This table gives Poisson's ratio and estimated Vickers hardness for 10 crystals that contain arsenic, all values calculated with PET-OMAD-S in UPET.

\begin{tabular}{lrrr}
\hline
crystal & structure & Poisson's ratio & estimated Vickers hardness (GPa) \\
\hline
GaAl3As4 & P-4m2 & 0.2676 & 6 \\
Al2Ga2SbAs3 & Pm & 0.2633 & 5 \\
Al6Sb3AsP2 & Pmm2 & 0.2819 & 5 \\
Al3Ga2In2As7 & I-4m2 & 0.2849 & 5 \\
AlGa2InSbAs3 & Cm & 0.2742 & 5 \\
In5As2PN2 & R3m & 0.3409 & 4 \\
Al2InSbAs2 & P3m1 & 0.2978 & 4 \\
AlIn4Sb2As3 & R3m & 0.2971 & 4 \\
Al2In3Sb3As2 & R3m & 0.2888 & 3 \\
In5Sb3As2 & I-4m2 & 0.2958 & 3 \\
\hline
\end{tabular}

Estimated Vickers hardness and Poisson's ratio tend to move in opposite directions, a higher estimated Vickers hardness mostly going with a lower Poisson's ratio. The tendency does not hold for In5As2PN2 and Al2In3Sb3As2: the estimated Vickers hardness of In5As2PN2 is higher (4 GPa against 3 GPa), while its Poisson's ratio is higher (0.3409 against 0.2888). The tendency likewise fails for Al2InSbAs2 and In5Sb3As2, since Al2InSbAs2 combines the higher estimated Vickers hardness, 4 GPa against 3 GPa, with a higher Poisson's ratio, 0.2978 against 0.2958. For the 4 crystals that contain gallium, the mean Poisson's ratio is 0.2725, against 0.3004 for the others.